## Maximum shift of a host atom and outward shift of the neighbours for point defects in crystals that contain arsenic

The values in the table are not measured but calculated: maximum shift of a host atom and outward shift of the neighbours for 10 point defects in crystals that contain arsenic, obtained with PBEsol in VASP 6.6.1.

```
crystal	crystal structure	defect	max. shift of a host atom (Å)	mean outward shift of neighbours (Å)
In4SbAsP2	P-4m2	Sb-on-As antisite, −0.75% biaxial strain in the (001) plane, cell of 32 atoms	0.12	0.1
Nb2AsC	P6_3/mmc	C vacancy, cell of 31 atoms	0.04	0.0
Al3Ga2As2P3	R3m	Al-on-Ga antisite (next to 3 As and 1 P), cell of 30 atoms	0.01	0.0
Al3In2Sb3As2	Cm	As-on-In antisite (next to 4 Sb), cell of 30 atoms	0.14	0.0
CaHfAs2	R-3m	Ca vacancy, −0.5% biaxial strain in the (0001) plane, cell of 27 atoms	0.08	-0.1
B2SbAs	R3m	Sb vacancy, cell of 27 atoms	0.20	-0.1
AlGa3AsP3	R3m	P vacancy (site 3 of 3), cell of 31 atoms	0.47	-0.2
Al2Ga3SbAs4	R3m	Al vacancy (next to 4 As), cell of 29 atoms	0.32	-0.2
Al5As4P	Cm	As vacancy (site 4 of 4), cell of 29 atoms	0.50	-0.3
In3SbAsP	Cm	In vacancy (next to 2 As, 1 P and 1 Sb), cell of 35 atoms	0.62	-0.4
```

The largest outward shift of the neighbours in the table is that of the Sb-on-As antisite in In4SbAsP2, at 0.1 Å. At the other end stands the In vacancy in In3SbAsP, with −0.4 Å. Here the maximum shift of a host atom and the outward shift of the neighbours tend to move in opposite directions. Not every pair follows this. Although the Sb-on-As antisite in In4SbAsP2 has a larger maximum shift of a host atom than the C vacancy in Nb2AsC (0.12 Å against 0.04 Å), its outward shift of the neighbours is larger (0.1 Å against 0.0 Å). Another exception is found when we compare the As-on-In antisite in Al3In2Sb3As2 with the Ca vacancy in CaHfAs2. The maximum shift of a host atom of the As-on-In antisite in Al3In2Sb3As2 is larger, 0.14 Å against 0.08 Å, but its outward shift of the neighbours is larger: 0.0 Å for the As-on-In antisite in Al3In2Sb3As2 and −0.1 Å for the Ca vacancy in CaHfAs2.